## Computed net spin moments per atom of crystals of space group F-43m

The values of net spin moments per atom in the table come from r2SCAN calculations in VASP 6.6.1 on 15 crystals of space group F-43m. The structures come from a prior relaxation with PBE+U. The formula alone fixes the mean atomic mass, so the calculations do not affect it.

| crystal | net moment per atom (μB) | mean atomic mass (u) |
|---|---|---|
| CdCo5O8 | 0.2 | 38.2 |
| ZnCo5O8 | 0.2 | 34.9 |
| Ni6SbPO12 | 0.5 | 34.8 |
| CrNi4GeO8 | 0.4 | 34.8 |
| MnZnCo4O8 | 0.4 | 34.6 |
| MnZnNi4O8 | 0.6 | 34.5 |
| FeNi4CuO8 | 0.1 | 34.4 |
| CoNi5O8 | 0.1 | 34.3 |
| Mn4ZnCoO8 | 0.9 | 33.7 |
| Mn5ZnO8 | 1.5 | 33.4 |
| Mn4FeCoO8 | 0.6 | 33.0 |
| Mn4ZnAlO8 | 1.2 | 31.4 |
| MgMnFe4O8 | 1.1 | 30.8 |
| MgCr4CoO8 | 0.6 | 29.9 |
| BeFe5O8 | 1.0 | 29.7 |

Where the net spin moment per atom is larger, the mean atomic mass is usually lower. One exception involves Ni6SbPO12 and CoNi5O8. The net spin moment per atom of Ni6SbPO12 is larger (0.5 μB against 0.1 μB), but its mean atomic mass is higher (34.8 u against 34.3 u).